**Volume per atom, birefringence, Debye temperature and density of crystals of 5 elements**

Using VASP with PBEsol, we obtained the volume per atom, birefringence, Debye temperature and density of 14 crystals of 5 elements, listed below. The calculations say nothing about whether each of these crystals can be made, and a few are so far only on paper.

| crystal | structure | volume per atom (Å³) | birefringence, extraordinary less ordinary index | elastic Debye temperature (K) | density (g/cm³) |
|---|---|---|---|---|---|
| ScNbSiGeO8 | I-4m2 | 10.8 | 0.0762 | 672 | 4.70 |
| SrLaTiAlO6 | F-43m | 11.2 | 0.0000 | 669 | 5.87 |
| ZrSiGeSnO8 | I-4m2 | 11.3 | 0.0638 | 595 | 5.38 |
| BaSrZrPdO6 | F-43m | 13.2 | 0.0000 | 535 | 6.55 |
| MgTiZnSnO6 | R3 | 10.9 | -0.2137 | 509 | 5.38 |
| Mg3ZnSiGeO8 | P3m1 | 10.7 | -0.0127 | 507 | 4.05 |
| Sr6Li2SbAsO12 | R-3 | 13.5 | -0.0316 | 449 | 5.21 |
| NaLiGeTeO6 | R3 | 11.8 | -0.2357 | 396 | 4.58 |
| Na2GaH4ClO4 | P4/nmm | 12.1 | -0.0224 | 370 | 2.52 |
| KSrCO3F | P-6m2 | 15.9 | -0.1218 | 360 | 3.06 |
| Na2ScH4ClO4 | P4/nmm | 12.9 | -0.0382 | 350 | 2.09 |
| Na2InH4ClO4 | P4/nmm | 13.1 | -0.0270 | 302 | 2.79 |
| CsRbNa2Be2F8 | P3 | 17.0 | 0.0087 | 225 | 3.02 |
| CsRbLiInCl6 | F-43m | 26.2 | 0.0000 | 217 | 3.50 |

The Debye temperature and the density broadly rise together: where the Debye temperature is higher, the density is mostly higher. Na2GaH4ClO4 and CsRbLiInCl6 go against this trend: Na2GaH4ClO4 has the higher Debye temperature of the two (370 K against 217 K), yet its density is lower (2.52 g/cm³ against 3.50 g/cm³). ScNbSiGeO8 and BaSrZrPdO6 do not follow the tendency either, since ScNbSiGeO8 has the higher Debye temperature (672 K vs. 535 K) while its density is lower than that of BaSrZrPdO6 (4.70 g/cm³ vs. 6.55 g/cm³). On average, the Debye temperature is 591 K for the 3 crystals that contain silicon and 398 K for the others.